We calculated the effective electron mass and minimum direct gap of 9 crystals of four elements with PW91. The calculations used ABINIT 10.8.3. The table gives the results. All geometries had been optimized with PBEsol before this work. The mean atomic mass comes from the chemical formula, not from the calculations.

```
crystal     structure  electron mass (mₑ)  minimum direct gap (eV)  mean atomic mass (u)
KNa2BiF6        Fm-3m               1.379                    3.794                 40.80
Ba2ZrTiO6        Pmm2               0.782                    2.748                 50.97
YScInN3          P3m1               0.470                    2.052                 48.45
RbInH8N4         P4/n               0.419                    2.726                 18.88
ScGaInN3         P3m1               0.375                    1.824                 45.25
CsRbGe2Cl6     P4/mmm               0.138                    0.630                 57.63
MgZn2CdSe4         Cm               0.112                    1.268                 72.92
MgZn2CdTe4         Cm               0.103                    1.219                 97.23
AlIn3As2P2         Cm               0.053                    0.613                 72.90
```

- Crystals with a larger minimum direct gap tend to have a larger effective electron mass.
- An exception is RbInH8N4. Its minimum direct gap of 2.726 eV is larger than the 2.052 eV of YScInN3. Its effective electron mass of 0.419 mₑ is smaller than the 0.470 mₑ of YScInN3.
- The effective electron mass is largest for KNa2BiF6, at 1.379 mₑ, and smallest for AlIn3As2P2, at 0.053 mₑ.